**Calculated degree of spin polarisation near the Fermi level, net spin moment per atom and density of states near the Fermi level of crystals that contain lead**

The table lists the degree of spin polarisation near the Fermi level, net spin moment per atom and density of states near the Fermi level of 19 crystals that contain lead, calculated with r2SCAN in VASP. Before the calculations, the structures were relaxed using PBEsol. The mean atomic mass depends only on the formula and is therefore not a calculated result.

| crystal | mean atomic mass (u) | degree of spin polarisation (%) | net moment per atom (μB) | DOS within 0.2 eV of the Fermi level (states/eV per atom) |
|---|---|---|---|---|
| CrPb2 (P6_222) | 155.47 | 7.9 | 1.419 | 0.501 |
| Mn2Cu2PbAs (P4mm) | 86.52 | 9.8 | 1.402 | 0.295 |
| FeSnPb (Ima2) | 127.25 | 18.3 | 0.722 | 0.525 |
| TaMnSi2Pb2 (C2/m) | 117.74 | 19.1 | 0.613 | 0.484 |
| Mn2GaNi4Pb (R-3m) | 77.70 | 19.9 | 1.106 | 0.481 |
| Mn3Fe3Pb2 (P-6m2) | 93.34 | 22.4 | 2.040 | 0.900 |
| MnFePb4 (I422) | 156.60 | 23.1 | 1.044 | 0.505 |
| InFePb (Ima2) | 125.95 | 32.8 | 0.836 | 0.488 |
| Fe3Co3Pb2C2 (P-4m2) | 78.28 | 35.2 | 0.830 | 0.586 |
| VPb2BiO6 (P4/mmm) | 77.03 | 43.2 | 0.107 | 0.080 |
| Mn3GaCo3Pb (P4mm) | 77.32 | 45.3 | 1.812 | 0.737 |
| CdFeNiPb (P4mm) | 108.54 | 52.0 | 0.694 | 0.675 |
| MnCo3Si3Pb (R3) | 65.40 | 53.2 | 0.302 | 0.555 |
| SrRu2PbO6 (I-42m) | 59.30 | 74.3 | 0.398 | 0.286 |
| ZrRuPb2O6 (P4/mmm) | 70.27 | 91.0 | 0.203 | 0.231 |
| LiTbPb (half-Heusler) | 124.36 | 95.4 | 1.973 | 2.605 |
| RuGePb2O6 (I4/m) | 68.41 | 98.7 | 0.200 | 0.341 |
| V2SnPbO6 (Fm-3m) | 52.38 | 99.6 | 0.200 | 0.307 |
| ZrRuSnPbO6 (Imm2) | 61.42 | 100.0 | 0.200 | 0.231 |

- Of all crystals in the table, Mn3Fe3Pb2 has the largest net spin moment per atom, at 2.040 μB. VPb2BiO6 has the smallest, at 0.107 μB.
- There is a tendency for the density of states near the Fermi level to be higher in crystals whose net spin moment per atom is larger.
- The trend is broken by Mn2Cu2PbAs and MnCo3Si3Pb. With 1.402 μB, Mn2Cu2PbAs has a larger net spin moment per atom than MnCo3Si3Pb with 0.302 μB, but the density of states near the Fermi level of Mn2Cu2PbAs (0.295 states/eV per atom) is lower than that of MnCo3Si3Pb (0.555 states/eV per atom).
- The same kind of exception occurs for CrPb2 and CdFeNiPb. Although CrPb2 has the larger net spin moment per atom of the two (1.419 μB against 0.694 μB), its density of states near the Fermi level is lower: 0.501 states/eV per atom against 0.675 states/eV per atom.
- Separating the 6 crystals that contain oxygen from the others gives mean net spin moments per atom of 0.218 μB and 1.138 μB, respectively.